Using EAM in LAMMPS, the mean nearest-neighbour distance, elastic constant C33 and Debye temperature were calculated for 8 crystals that contain iron, and these values make up the table below.

| crystal | structure | mean nearest-neighbour distance (Å) | C33 (GPa) | elastic Debye temperature (K) |
|---|---|---|---|---|
| FeCo4Ni4 | I4/mmm | 2.498 | 216.4 | 417.22 |
| FeNi2 | P-6m2 | 2.500 | 247.3 | 376.25 |
| Fe2Co3Cu3 | P-4m2 | 2.528 | 154.4 | 355.10 |
| Fe2Co2Ni | R3m | 2.511 | 276.3 | 353.49 |
| Zr2FePd3 | R-3m | 2.747 | 267.5 | 333.98 |
| Fe5Ni | P-3m1 | 2.536 | 235.6 | 306.60 |
| FePdPt2 | P4/mmm | 2.690 | 331.0 | 295.31 |
| Fe6AgPt | P4/mmm | 2.573 | 123.2 | 240.01 |

The mean nearest-neighbour distance and the Debye temperature appear to be inversely linked, since a larger mean nearest-neighbour distance generally comes with a lower Debye temperature in this set. Zr2FePd3 does not follow this trend, however: its mean nearest-neighbour distance is larger than that of Fe6AgPt (2.747 Å against 2.573 Å), yet its Debye temperature, 333.98 K, is higher than the 240.01 K of Fe6AgPt.

The two ends of the range of Debye temperature are FeCo4Ni4, with the highest Debye temperature of 417.22 K, and Fe6AgPt, with the lowest Debye temperature of 240.01 K. The 3 crystals that contain cobalt have a mean Debye temperature of 375.27 K, compared with 310.43 K for the rest.